**Change in volume per atom and distance to the site's neighbours for point defects in crystals that contain indium: calculated values**

For 11 point defects in crystals that contain indium, the change in volume per atom and distance to the site's neighbours were calculated with PBE, using Quantum ESPRESSO, and are collected in the following table.

```
crystal,crystal structure,defect,change in volume (%),mean distance to neighbours (Å)
GaInCu2O4,Pnnm,12.5% Cl,6.26,2.5666
GaIn5SbP5,P3m1,20% Se,5.14,2.7683
YSc2In2N5,Cm,"Se-doped, cell of 30 atoms",4.91,2.6002
Al2GaInN4,Pm,25% C,3.66,2.0576
Cs2NaInF6,Fm-3m,"K-doped, cell of 40 atoms",3.50,2.5081
BaIn4Si3,P4/mmm,16.7% Ge,1.13,3.0013
TaInSi2O8,I-4m2,"Cd-doped, cell of 48 atoms",0.74,2.3245
InAg3,P-6m2,3.7% Au,-0.27,3.0167
AlGaIn2P4,P3m1,"Fe-doped, cell of 32 atoms",-0.36,2.3909
GaIn3Br3,Pm-3m,"Ge-doped, cell of 28 atoms",-1.14,2.9741
In3BAs4,Pm,16.7% Fe,-5.19,2.4943
```

Of all crystals listed, GaInCu2O4 with 12.5% Cl has the largest change in volume per atom, at 6.26 %, and In3BAs4 with 16.7% Fe the smallest, at −5.19 %. Within this table, the distance to the site's neighbours gives no clear indication of the change in volume per atom. Although their distances to the site's neighbours are nearly the same, 2.5081 Å for K-doped Cs2NaInF6 and 2.4943 Å for In3BAs4 with 16.7% Fe, the two differ clearly in change in volume per atom: 3.50 % for K-doped Cs2NaInF6, −5.19 % for In3BAs4 with 16.7% Fe.